**Results for crystals with the zinc-blende structure: density of states near the Fermi level and Fermi velocity**

I computed the density of states near the Fermi level and Fermi velocity for 6 crystals with the zinc-blende structure with r2SCAN+rVV10, using VASP, and collect the results in the following table. Before these calculations, I relaxed the crystal structures with PBEsol. The column of mean atomic mass needs no calculation, since the formula determines it.

```
crystal	DOS within 0.2 eV of the Fermi level (states/eV per atom)	mean atomic mass (u)	mean Fermi velocity (×10⁵ m/s)
TaN	0.6	97.5	4.2
HfN	0.3	96.2	8.0
TiN	0.4	30.9	5.6
CoGe	0.6	65.8	5.4
ZrN	0.3	52.6	7.1
NbN	0.7	53.5	3.9
```

In this table HfN has the highest Fermi velocity, 8.0 ×10⁵ m/s, and NbN the lowest, 3.9 ×10⁵ m/s. The density of states near the Fermi level and the Fermi velocity tend to move in opposite directions: where the density of states near the Fermi level is higher, the Fermi velocity is mostly lower.